### Table of density, volume per atom and minimum direct gap for crystals of two elements

Here we collect the density, volume per atom and minimum direct gap of 15 crystals of two elements. The values come from calculations with revPBE, run in SIESTA 5.4.2. The mean atomic mass is set by the formula of each crystal. The calculations do not affect it.

<table>
<tr><th>crystal</th><th>structure</th><th>density (g/cm³)</th><th>volume per atom (Å³)</th><th>mean atomic mass (u)</th><th>minimum direct gap (eV)</th></tr>
<tr><td>SiO2</td><td>P3_221</td><td>2.490</td><td>13.36</td><td>20.0</td><td>6.06</td></tr>
<tr><td>SiO2</td><td>rutile</td><td>4.070</td><td>8.17</td><td>20.0</td><td>4.70</td></tr>
<tr><td>Si3N4</td><td>P6_3/m</td><td>3.083</td><td>10.79</td><td>20.0</td><td>4.31</td></tr>
<tr><td>HfO2</td><td>fluorite</td><td>10.431</td><td>11.17</td><td>70.2</td><td>3.81</td></tr>
<tr><td>TiO2</td><td>P3_121</td><td>2.179</td><td>20.29</td><td>26.6</td><td>3.38</td></tr>
<tr><td>TiO2</td><td>P6_222</td><td>2.178</td><td>20.30</td><td>26.6</td><td>3.38</td></tr>
<tr><td>TiO2</td><td>Pnma</td><td>2.582</td><td>17.12</td><td>26.6</td><td>3.16</td></tr>
<tr><td>Ta2O5</td><td>Pmmn</td><td>7.336</td><td>14.29</td><td>63.1</td><td>3.05</td></tr>
<tr><td>B4C3</td><td>R-3m</td><td>2.897</td><td>6.49</td><td>11.3</td><td>2.34</td></tr>
<tr><td>TiO2</td><td>P2_1/c</td><td>4.346</td><td>10.17</td><td>26.6</td><td>2.34</td></tr>
<tr><td>SiO2</td><td>fluorite</td><td>4.050</td><td>8.21</td><td>20.0</td><td>1.93</td></tr>
<tr><td>SnO2</td><td>C222_1</td><td>3.611</td><td>23.10</td><td>50.2</td><td>1.92</td></tr>
<tr><td>TiO2</td><td>fluorite</td><td>4.608</td><td>9.59</td><td>26.6</td><td>1.78</td></tr>
<tr><td>InP</td><td>wurtzite</td><td>4.416</td><td>27.41</td><td>72.9</td><td>0.46</td></tr>
<tr><td>RuSi</td><td>P2_13</td><td>7.981</td><td>13.44</td><td>64.6</td><td>0.33</td></tr>
</table>

- In this table, the volume per atom of InP is the largest, at 27.41 Å³. That of B4C3 is the smallest, at 6.49 Å³.
- The volume per atom tends to follow the mean atomic mass. When the mean atomic mass is higher, the volume per atom is mostly larger.
- An exception is HfO2. Its mean atomic mass of 70.2 u is higher than the 26.6 u of TiO2 (P6_222). Its volume per atom of 11.17 Å³ is smaller than the 20.30 Å³ of TiO2 (P6_222).